# Calculated degree of spin polarisation near the Fermi level, net spin moment per atom and density of states near the Fermi level for crystals of space group Fmm2

For 12 crystals of space group Fmm2, the degree of spin polarisation near the Fermi level, net spin moment per atom and density of states near the Fermi level were calculated with PBEsol using GPAW 26.7.0, and the results are collected in the table below. The mean atomic mass listed here requires no calculation beyond averaging the atomic masses in the formula.

| crystal | degree of spin polarisation (%) | net moment per atom (μB) | mean atomic mass (u) | DOS within 0.2 eV of the Fermi level (states/eV per atom) |
|---|---|---|---|---|
| Na2OsBr3Cl3 | 95.8 | 0.2 | 64.70 | 0.513 |
| K2OsBr3Cl3 | 97.4 | 0.2 | 68.28 | 0.527 |
| Rb2OsBr3Cl3 | 98.8 | 0.2 | 78.58 | 0.570 |
| Fe3PtB2 | 17.6 | 1.0 | 64.04 | 0.595 |
| Cs2OsBr3Cl3 | 99.7 | 0.2 | 89.12 | 0.639 |
| CoNi3B2 | 15.0 | 0.1 | 42.77 | 0.719 |
| Fe3CoB2 | 2.7 | 1.0 | 41.35 | 0.721 |
| Co7Pt | 62.1 | 1.5 | 75.95 | 0.829 |
| FeCoNi2B2 | 35.7 | 0.5 | 42.30 | 0.944 |
| Co5Cu3 | 65.9 | 1.0 | 60.66 | 0.946 |
| FeCo2NiB2 | 47.9 | 0.7 | 42.34 | 1.015 |
| Co3PdB2 | 55.4 | 0.5 | 50.81 | 1.157 |

- Taken as a whole, the table suggests that a higher mean atomic mass usually accompanies a higher degree of spin polarisation near the Fermi level.
- An exception is Na2OsBr3Cl3 compared with Co7Pt: although the degree of spin polarisation near the Fermi level of Na2OsBr3Cl3 is higher (95.8 % against 62.1 %), its mean atomic mass is lower (64.70 u against 75.95 u).
- The comparison of FeCoNi2B2 with CoNi3B2 gives a further counter-example. The degree of spin polarisation near the Fermi level of FeCoNi2B2 is higher (35.7 % versus 15.0 %), yet its mean atomic mass is lower, at 42.30 u as opposed to 42.77 u.
- The 4 crystals that contain chlorine have a mean degree of spin polarisation near the Fermi level of 97.9 %, against 37.8 % for the rest.